# Maximum atomic spin moment, outward shift of the neighbours and maximum shift of a host atom for point defects in crystals that contain sulfur

I ran PBE+D3(BJ) calculations in VASP 6.6.1 for 7 point defects in crystals that contain sulfur, and the table gives the resulting maximum atomic spin moment, outward shift of the neighbours and maximum shift of a host atom.

```
crystal    crystal structure                                                      defect  max. spin moment of an atom (μB)  mean outward shift of neighbours (Å)  max. shift of a host atom (Å)
VWS4                   P-6m2                           S-on-W antisite, cell of 24 atoms                             0.680                                 0.024                          0.059
VWSe2S2                P-6m2                                Se vacancy, cell of 23 atoms                             0.673                                -0.077                          0.101
NbVW2S8                 P3m1             S-on-W antisite (site 2 of 2), cell of 36 atoms                             0.768                                 0.058                          0.103
SbSBr                   Pnma                          S-on-Br antisite, cell of 24 atoms                             0.220                                -0.176                          0.178
Sb2SeSI2              Pmn2_1            S-on-Sb antisite (3-fold site), cell of 24 atoms                             0.224                                 0.004                          0.254
Ga3InSe3S               P3m1  S-on-Ga antisite (next to 1 Ga and 3 Se), cell of 32 atoms                             0.261                                 0.187                          0.469
Al2SeS                   R3m        Al vacancy (next to 1 Al and 3 Se), cell of 27 atoms                             0.046                                -0.694                          1.117
```

At the upper end of the maximum atomic spin moment values is the S-on-W antisite in NbVW2S8 with 0.768 μB. At the lower end is the Al vacancy in Al2SeS with 0.046 μB. On the whole, the maximum shift of a host atom runs against the maximum atomic spin moment: where the maximum atomic spin moment is larger, the maximum shift of a host atom is usually smaller. One departure from the trend: the S-on-Ga antisite in Ga3InSe3S has a larger maximum atomic spin moment than the S-on-Br antisite in SbSBr (0.261 μB versus 0.220 μB), while its maximum shift of a host atom is larger (0.469 Å versus 0.178 Å). Averaged over the 3 crystals that contain vanadium, the maximum atomic spin moment is 0.707 μB. For the rest of the table the mean is 0.188 μB.